### Calculated minimum direct gap and effective electron mass for crystals of four elements

Listed here are 12 crystals of four elements together with their minimum direct gap and effective electron mass. The values were computed with PW91 in FLEUR MaX-R8.1. The structures used were those relaxed previously with PBEsol, a separate method. The mean atomic mass requires no calculation of the kind described here. It is fixed by the formula.

| crystal | structure | minimum direct gap (eV) | mean atomic mass (u) | electron mass (mₑ) |
|---|---|---|---|---|
| BaSnNCl | R3m | 1.643 | 76.4 | 0.362 |
| NaIn2AgS4 | C2/m | 1.066 | 61.1 | 0.157 |
| Al2InSbP2 | P3m1 | 0.532 | 58.7 | 0.116 |
| Sr2TiPbO6 | I4/m | 1.764 | 52.6 | 0.396 |
| BaNa4S2Br2 | P4/mmm | 2.309 | 50.4 | 0.341 |
| LaLuSc2O6 | R3 | 4.189 | 50.0 | 1.594 |
| HfTiSn2O8 | P-1 | 2.110 | 49.3 | 1.032 |
| K2NbBiO6 | Fm-3m | 0.506 | 47.6 | 0.251 |
| Sr2GaSbO6 | Fm-3m | 1.131 | 46.3 | 0.199 |
| NaMgHBr2 | Pmmm | 4.015 | 41.6 | 0.375 |
| Mg2ZnCdO4 | P4mm | 2.200 | 36.3 | 0.255 |
| Sc2Al2InN5 | Immm | 1.626 | 32.9 | 0.641 |

Among these crystals the minimum direct gap is largest for LaLuSc2O6 (4.189 eV) and smallest for K2NbBiO6 (0.506 eV). A larger minimum direct gap mostly goes together with a larger effective electron mass in this table. An exception is found in BaNa4S2Br2 and Sc2Al2InN5: the minimum direct gap of BaNa4S2Br2 is larger (2.309 eV against 1.626 eV), but its effective electron mass of 0.341 mₑ is smaller than the 0.641 mₑ of Sc2Al2InN5. Likewise, NaMgHBr2 has the larger minimum direct gap when compared with HfTiSn2O8, with 4.015 eV against 2.110 eV. Its effective electron mass is nevertheless smaller: 0.375 mₑ for NaMgHBr2 and 1.032 mₑ for HfTiSn2O8. A mean minimum direct gap of 1.075 eV is found for the 3 crystals that contain indium, and one of 2.207 eV for the others.